Calculated mean nearest-neighbour distance and surface energy for a set of films that contain indium

The table below lists the mean nearest-neighbour distance and surface energy of 10 films that contain indium, calculated with MACE-MPA-0+D3(BJ) in MACE.

| crystal | crystal structure | film | mean nearest-neighbour distance (Å) | surface energy (J/m²) |
|---|---|---|---|---|
| LiInSe2(010) | Pna2_1 | 8.6 Å | 2.516 | 0.557 |
| InAs(110) | zinc blende | 4.4 Å | 2.608 | 0.593 |
| CuInS2(110) | I-42d | 7.8 Å | 2.306 | 0.673 |
| Al2GaIn2As5(010) | Cm | 4.1 Å | 2.475 | 0.690 |
| In4AsP3(11-20) | R3m | 8.4 Å | 2.538 | 0.720 |
| In5AsP4(100) | Imm2 | 8.5 Å | 2.534 | 0.734 |
| Ga4InP5(11-20) | R3m | 3.9 Å | 2.327 | 0.831 |
| MgAlInO4(11-20) | R3m | 8.2 Å | 1.922 | 1.421 |
| InN(11-20) | wurtzite | 5.4 Å | 2.119 | 1.677 |
| Al3GaIn2N6(10-10) | P31m | 4.9 Å | 1.896 | 2.001 |

There is a general trend for the surface energy to fall as the mean nearest-neighbour distance rises, although it does not hold for every crystal. The rule does not hold for every pair. Although In5AsP4(100) has the larger mean nearest-neighbour distance (2.534 Å, compared with 2.306 Å for CuInS2(110)), its surface energy of 0.734 J/m² is higher than the 0.673 J/m² of CuInS2(110). LiInSe2(010) and Al3GaIn2N6(10-10) mark the lower and upper limits of the surface energy, with 0.557 J/m² and 2.001 J/m² respectively.